Results for crystals that contain lithium: static permittivity and birefringence

The table below gives the static permittivity and birefringence of 9 crystals that contain lithium, as calculated with PBEsol in VASP.

| crystal | static relative permittivity | birefringence, extraordinary less ordinary index |
|---|---|---|
| LiNbCl6 (R-3) | 15.83 | 0.05 |
| KLi2AsO4 (I-42m) | 7.06 | 0.02 |
| Li2MoO4 (spinel) | 10.83 | 0.00 |
| NaLiO (half-Heusler) | 8.79 | 0.00 |
| KLi2Sb (Heusler) | 16.80 | 0.00 |
| Li4SeS (R-3m) | 7.67 | 0.00 |
| LiMgN (P4_2/mmc) | 10.86 | −0.02 |
| Li3AlH6 (R-3) | 9.24 | −0.04 |
| Li2GeTeO6 (R3) | 10.52 | −0.21 |

The highest static permittivity in the table is found for KLi2Sb (16.80), and the lowest for KLi2AsO4 (7.06). When the crystals are compared by birefringence and by static permittivity, no clear connection between the two is found.